**Crystals that contain indium compared by minimum optical phonon frequency, effective electron mass, maximum zone-centre phonon frequency without LO shift and elastic constant C12**

Listed are 10 crystals that contain indium together with their minimum optical phonon frequency, effective electron mass, maximum zone-centre phonon frequency without LO shift and elastic constant C12. The values were calculated in SIESTA with LDA.

```
crystal             min. optical phonon at Γ (cm⁻¹)  electron mass (mₑ)  max. phonon at Γ, no LO shift (cm⁻¹)  C12 (GPa)
In4Se3S (P3m1)                                   22                0.06                                 271.7      25.91
In2SeS (P-3m1)                                   20                0.08                                 283.6      25.50
InS (P6_3/mmc)                                   24                0.11                                 301.8      29.03
Ga3InSe4 (P3m1)                                  24                0.07                                 311.3      29.58
GaInP2 (P-4m2)                                   79                0.08                                 346.7      31.58
LiIn3P2Te2 (P-4m2)                               31                0.09                                 378.0      21.22
LiInS2 (P3m1)                                    59                0.16                                 451.5      38.86
YSc2InN4 (I-4m2)                                142                0.26                                 521.8     112.20
In3BiO6 (R3)                                    114                0.77                                 595.5     154.14
GaInN2 (P-4m2)                                  144                0.07                                 622.3      64.16
```

The highest elastic constant C12 in the table belongs to In3BiO6 (154.14 GPa), the lowest to LiIn3P2Te2 (21.22 GPa). In general, a higher elastic constant C12 goes together with a higher minimum optical phonon frequency in this set, although the relation is not strict. One departure from this pattern concerns In4Se3S and LiIn3P2Te2. The elastic constant C12 of In4Se3S is higher (25.91 GPa against 21.22 GPa), while its minimum optical phonon frequency is lower (22 cm⁻¹ against 31 cm⁻¹). The same departure is seen for In3BiO6 relative to GaInN2: with 154.14 GPa against 64.16 GPa, In3BiO6 has the higher elastic constant C12, and yet its minimum optical phonon frequency (114 cm⁻¹) is lower than that of GaInN2 (144 cm⁻¹). Separating the 4 crystals that contain sulfur from the others gives mean elastic constant C12 values of 29.82 GPa and 68.81 GPa respectively.